# Computed surface energy and band gap for a set of films that contain calcium

The table lists the surface energy and band gap of 13 films that contain calcium, calculated with PBEsol in Quantum ESPRESSO.

| crystal | crystal structure | film | surface energy (J/m²) | band gap (eV) |
|---|---|---|---|---|
| Ca2ZnN2(100) | I4/mmm | 8.9 Å | 1.428 | 0.000 |
| CaHg(110) | CsCl type | 15.8 Å | 0.662 | 0.000 |
| CaAgP(10-10) | P-62m | 6.0 Å | 1.156 | 0.000 |
| BaCa2F6(10-10) | P-3m1 | 3.5 Å | 0.420 | 5.932 |
| CaSi2(10-11) | R-3m | 16.1 Å | 1.024 | 0.000 |
| Ca2CuO3(001) | Immm | 18.1 Å | 0.869 | 0.000 |
| CaGeBP(100) | P4/nmm | 10.0 Å | 0.750 | 0.000 |
| CaCl2(311) | fluorite | 10.0 Å | 0.258 | 5.135 |
| Ca3Au(010) | Pnma | 9.7 Å | 0.551 | 0.000 |
| Ca4SbAsO(100) | I4mm | 6.8 Å | 0.952 | 0.000 |
| CaMg2Bi2(0001) | P-3m1 | 22.8 Å | 0.552 | 0.572 |
| Ca2SbCl(11-20) | P3m1 | 11.4 Å | 0.512 | 1.229 |
| CaMgO4(001) | P2_1/c | 7.8 Å | 0.697 | 3.007 |

Of all entries, Ca2ZnN2(100) has the highest surface energy, at 1.428 J/m², and CaCl2(311) the lowest, at 0.258 J/m². Crystals with a higher surface energy tend to have a smaller band gap. Against this tendency, the band gap of CaMgO4(001) (3.007 eV) is larger than that of Ca3Au(010) (0.000 eV), even though the surface energy of CaMgO4(001) (0.697 J/m²) is higher than that of Ca3Au(010) (0.551 J/m²).